## Calculated mean nearest-neighbour distance, elastic constant C12 and Young's modulus for crystals of four elements

Listed are 9 crystals of four elements with their mean nearest-neighbour distance, elastic constant C12 and Young's modulus, all calculated with LDA as implemented in SIESTA 5.4.2.

| crystal | structure | mean nearest-neighbour distance (Å) | C12 (GPa) | Young's modulus (GPa) |
|---|---|---|---|---|
| Mg2ZnCdO4 | P4/mmm | 2.1744 | 121.4 | 235.69 |
| Ba2GaSbO6 | P4/mmm | 2.1374 | 91.0 | 265.53 |
| MgCu2SiS4 | I-42m | 2.2137 | 81.6 | 79.63 |
| AlPbS2F | P4/mmm | 2.3074 | 66.6 | 158.48 |
| MgCd2AsP | P3m1 | 2.6685 | 65.0 | 68.71 |
| In3AuP2Te2 | P-4m2 | 2.6062 | 42.8 | 53.58 |
| KBa2BrO6 | Fm-3m | 2.0888 | 41.7 | 127.31 |
| Ca4SbPO | I4mm | 2.5484 | 32.0 | 101.42 |
| Ga4TeSeS2 | P3m1 | 2.4263 | 29.7 | 59.93 |

Among these crystals, the highest Young's modulus belongs to Ba2GaSbO6 and the lowest Young's modulus to In3AuP2Te2. In general, the Young's modulus is lower where the mean nearest-neighbour distance is larger. Compare Mg2ZnCdO4 with KBa2BrO6: the mean nearest-neighbour distance is 2.1744 Å against 2.0888 Å, while the Young's modulus is 235.69 GPa against 127.31 GPa, so the Young's modulus of Mg2ZnCdO4 is higher despite its larger mean nearest-neighbour distance. For the 4 crystals that contain oxygen, the mean Young's modulus comes to 182.49 GPa, while the other crystals give 84.07 GPa.

Some of these crystals exist only on paper. Calculations of this kind leave open whether they can be made.